This table holds calculated values of the formation energy, mean nearest-neighbour distance and density of states near the Fermi level for 13 crystals that contain antimony, obtained with PBE in CP2K. The mean atomic mass in the table is not a result of the calculations but follows from the formula.

| crystal | structure | mean atomic mass (u) | formation energy (eV/atom) | mean nearest-neighbour distance (Å) | DOS within 0.2 eV of the Fermi level (states/eV per atom) |
|---|---|---|---|---|---|
| Hf3Sb | P6_3/mmc | 164 | −0.189 | 3.0883 | 1.197 |
| Sc4Sb2O | I4/mmm | 63 | −1.447 | 2.5186 | 0.685 |
| BiSbSe3 | Immm | 114 | −0.067 | 2.9194 | 0.588 |
| SnSb | P4/mmm | 120 | 0.039 | 3.1020 | 0.570 |
| PbSb2P2I2 | R3m | 109 | 0.078 | 2.9534 | 0.568 |
| SnSb | rock salt | 120 | 0.017 | 3.1128 | 0.473 |
| In3Ag3PbSb | Pm | 125 | 0.036 | 2.8899 | 0.392 |
| InSb2P3 | P-6m2 | 75 | 0.224 | 2.7030 | 0.374 |
| Ga2SbN | P3m1 | 69 | 0.206 | 2.1825 | 0.355 |
| InSbSe3 | Immm | 95 | −0.214 | 2.8482 | 0.353 |
| Al3In2Sb2N3 | Cm | 60 | −0.123 | 2.1236 | 0.252 |
| AlGa3Sb3N | P3m1 | 77 | 0.129 | 2.4310 | 0.207 |
| Sc2Ga2SbAsP2 | Pmm2 | 61 | −0.509 | 2.5154 | 0.135 |

The density of states near the Fermi level is highest for Hf3Sb, at 1.197 states/eV per atom, and lowest for Sc2Ga2SbAsP2, at 0.135 states/eV per atom. The density of states near the Fermi level and the mean nearest-neighbour distance largely go together: a higher density of states near the Fermi level usually comes with a larger mean nearest-neighbour distance. An exception is Sc4Sb2O: its density of states near the Fermi level of 0.685 states/eV per atom is higher than that of SnSb (rock salt) (0.473 states/eV per atom), while its mean nearest-neighbour distance of 2.5186 Å is smaller than that of SnSb (rock salt) (3.1128 Å).